This table holds 10 crystals that contain oxygen. Its columns give the effective electron mass and bulk modulus. All values came from PBEsol calculations in CP2K 2026.2.

```
crystal           structure  electron mass (mₑ)  bulk modulus (GPa)
TiO2               fluorite                0.66                 272
ZrGeO4                 Cmmm                0.33                 208
SiGeSn2O8              Immm                0.19                 200
Al2GaInO6             P-3m1                0.27                 197
SrTiO3     cubic perovskite                0.53                 184
CuScO2                 R-3m                0.62                 147
InPO4              I4_1/amd                0.33                 144
KCoO2                  R-3m                1.23                 142
ZrHfSe2O2              Pmm2                0.20                 100
SnSb2O6               P-31m                0.32                  92
```

We looked for a link between effective electron mass and bulk modulus. The table showed none that was clear. The highest bulk modulus belonged to TiO2. It came to 272 GPa. The lowest belonged to SnSb2O6, at 92 GPa.